# Effective electron mass and band gap for a set of single layers

For 7 single layers, we calculated the effective electron mass and band gap with PBE+D3(BJ) in VASP, and the results are collected in the table below. Each structure had been relaxed with PBE before the present calculations.

```
crystal      electron mass (mₑ)  band gap (eV)
Al5Ga2InSe8                0.54           2.05
Al3GaSe4                   0.48           2.01
Al2GaInSe4                 0.47           2.02
In2SeS                     0.21           1.57
AlGaIn2Se4                 0.19           1.59
Ga2SeS                     0.19           2.01
GaIn3Se4                   0.17           1.42
```

- The effective electron mass ranges from 0.17 mₑ for GaIn3Se4 to 0.54 mₑ for Al5Ga2InSe8.
- There is a clear tendency for the effective electron mass to be larger in crystals whose band gap is larger.
- Exceptions do occur. Ga2SeS has a larger band gap than In2SeS (2.01 eV against 1.57 eV), yet its effective electron mass is smaller (0.19 mₑ against 0.21 mₑ).